**Computed data for crystals of space group R-3m: maximum atomic spin moment, density of states near the Fermi level and degree of spin polarisation near the Fermi level**

Listed below are the maximum atomic spin moment, density of states near the Fermi level and degree of spin polarisation near the Fermi level of 9 crystals of space group R-3m. All values were calculated with r2SCAN in the unnamed code. Structural relaxation was carried out beforehand with PBE.

| crystal | max. spin moment of an atom (μB) | DOS within 0.2 eV of the Fermi level (states/eV per atom) | degree of spin polarisation (%) |
|---|---|---|---|
| FePd | 3.2 | 0.85 | 69 |
| Al2CoB6 | 1.9 | 0.20 | 34 |
| Fe4Co3 | 2.9 | 0.80 | 68 |
| FeNi3 | 2.9 | 0.94 | 71 |
| GdYP2 | 7.0 | 0.07 | 37 |
| Ni2Cu5 | 0.5 | 0.53 | 34 |
| MnAl2B6 | 3.0 | 0.23 | 6 |
| FeAu4 | 3.3 | 0.53 | 50 |
| Co3Ir | 2.1 | 0.89 | 67 |

GdYP2 has the largest maximum atomic spin moment in the table (7.0 μB), and Ni2Cu5 has the smallest maximum atomic spin moment (0.5 μB). No clear relation between maximum atomic spin moment and density of states near the Fermi level appears in these data.